Crystals that contain titanium compared by band gap and volume per atom

Using SIESTA 5.4.2 and PBE+U, I worked out the band gap and volume per atom of 11 crystals that contain titanium. The results are gathered in the table.

| crystal | structure | band gap (eV) | volume per atom (Å³) |
|---|---|---|---|
| BaTiO3 | Amm2 | 2.092 | 13.27 |
| Ba6HfTiO10 | I-42m | 2.757 | 18.76 |
| Sr3HfTi2O9 | P4/mmm | 2.195 | 13.07 |
| Ti2SnPb3O9 | P4/mmm | 2.097 | 13.23 |
| SrTi2PbO6 | Pmm2 | 2.172 | 12.59 |
| Mg2TiO4 | spinel | 4.472 | 11.09 |
| Ti2CO6 | C222 | 3.242 | 15.77 |
| TiO2 | Pbcn | 2.671 | 10.67 |
| TiO2 | P3_221 | 3.530 | 20.65 |
| Sr2ZrTiO6 | Fm-3m | 2.562 | 13.46 |
| Ba3TiO5 | I4/mcm | 2.662 | 18.31 |

Knowing the volume per atom of a crystal in this table does not help much in guessing its band gap.